Worked example: volume per atom and lattice parameter c of crystals of space group P31m that contain nitrogen

Using SIESTA 5.4.2 at the WC level, we computed the volume per atom and lattice parameter c of 6 crystals of space group P31m that contain nitrogen. The table collects these results.

```
crystal     volume per atom (Å³)   c (Å)
Al5GaN6                   10.715  5.0458
MgZn2Si3N6                10.643  5.2573
ScIn5N6                   15.575  5.6940
Al2Ga3InN6                11.781  5.2213
AlGa3In2N6                12.662  5.3580
AlIn5N6                   14.781  5.6268
```

The volume per atom is largest for ScIn5N6, at 15.575 Å³, and smallest for MgZn2Si3N6, at 10.643 Å³. Crystals with a larger lattice parameter c mostly have a larger volume per atom as well, although this is a tendency rather than a strict rule. Compare MgZn2Si3N6 with Al5GaN6. Although MgZn2Si3N6 has the larger lattice parameter c of the two (5.2573 Å against 5.0458 Å), its volume per atom of 10.643 Å³ is smaller than the 10.715 Å³ of Al5GaN6.